# Crystals that contain platinum, calculated formation energy and density

This memo covers 10 crystals that contain platinum. Their formation energy and density were calculated with VASP using r2SCAN+D3(BJ), and the results are tabulated below.

```
crystal      structure  formation energy (eV/atom)  density (g/cm³)
PtP2         CdI2 type                       -0.23             9.78
Pt3SnSe8          C2/m                       -0.46             8.15
TaPt2S6           C2/m                       -0.67             7.26
PtWTe4          P2_1/m                       -0.18             9.27
PtS2         CdI2 type                       -0.51             7.76
PtTe              R-3m                       -0.38            11.76
HfPt2TeSeS4         Cm                       -0.80             7.62
PtBi2             P31m                       -0.22            13.10
HfPtSnS6            Cm                       -0.96             5.92
Pt8Te7Se           R3m                       -0.37            11.72
```

The data suggest that the density is generally higher for crystals with a higher formation energy. Compare PtWTe4 with PtTe: formation energy -0.18 eV/atom against -0.38 eV/atom, density 9.27 g/cm³ against 11.76 g/cm³. Here the higher formation energy comes with a lower density, contrary to the tendency.